Calculations with PET-MAD-S 1.6 in UPET 0.3.1 give the mean nearest-neighbour distance and density shown here. The set holds 9 crystals of space group Cm that contain nitrogen.

| crystal | mean nearest-neighbour distance (Å) | density (g/cm³) |
|---|---|---|
| AlBPN | 1.802 | 2.9 |
| Al5GaN6 | 1.893 | 3.8 |
| Al5Ga3As4N4 | 1.968 | 4.4 |
| ZrGePb2N4 | 2.007 | 8.0 |
| Nb2V2CN3 | 2.066 | 7.1 |
| ScAl2GaN4 | 1.919 | 4.0 |
| Ga2PN | 2.063 | 5.0 |
| AlGaB2N4 | 1.667 | 4.4 |
| ZrTaNb4N6 | 2.232 | 9.0 |

- There is a tendency here. Crystals with a larger mean nearest-neighbour distance mostly show a higher density too.
- Take Al5GaN6 and AlGaB2N4. Al5GaN6 has the larger mean nearest-neighbour distance, 1.893 Å against 1.667 Å. But its density is lower, 3.8 g/cm³ against 4.4 g/cm³.
- Split the table in two. The 5 crystals that contain aluminium average 3.9 g/cm³ in density, the others 7.3 g/cm³.